## Computed formation energy, mean nearest-neighbour distance and density across a set of crystals that contain chlorine

Listed here are 9 crystals that contain chlorine together with their formation energy, mean nearest-neighbour distance and density, which were obtained from r2SCAN calculations in the unnamed plane-wave code. Unlike the other columns, the mean atomic mass comes from the formula alone, not from the calculations.

\begin{tabular}{lrrrrr}
\hline
crystal & structure & mean atomic mass (u) & formation energy (eV/atom) & mean nearest-neighbour distance (Å) & density (g/cm³) \\
\hline
Na3ClF2 & C2/m & 24 & -2.59 & 2.365 & 2.5 \\
FeNiCl4 & Cmmm & 43 & -1.04 & 2.412 & 3.6 \\
ZrAsN2Cl & I-4m2 & 46 & -0.37 & 2.127 & 4.6 \\
LaCl3 & Fm-3m & 61 & -2.44 & 3.081 & 4.5 \\
Cs2Ca2Br3Cl3 & Pmm2 & 69 & -2.49 & 2.971 & 3.3 \\
CsTl3Sn2Cl12 & P-4m2 & 78 & -1.38 & 2.695 & 4.5 \\
Cs2InAgBr3Cl3 & Cmmm & 83 & -1.53 & 2.817 & 4.3 \\
Cs2WBr3Cl3 & R-3m & 88 & -1.48 & 2.726 & 4.5 \\
Cs6Br3ClO & R-3c & 99 & -1.90 & 3.152 & 3.9 \\
\hline
\end{tabular}

In most cases, a larger mean nearest-neighbour distance goes together with a higher mean atomic mass. Compared with Cs2WBr3Cl3, LaCl3 has a larger mean nearest-neighbour distance (3.081 Å vs. 2.726 Å) and still a lower mean atomic mass (61 u vs. 88 u), contrary to the trend. Among these crystals, Cs6Br3ClO has the largest mean nearest-neighbour distance, 3.152 Å, and ZrAsN2Cl the smallest mean nearest-neighbour distance, 2.127 Å.

From calculations of this kind alone, it is not clear that all of these crystals can be made, and some exist only on paper.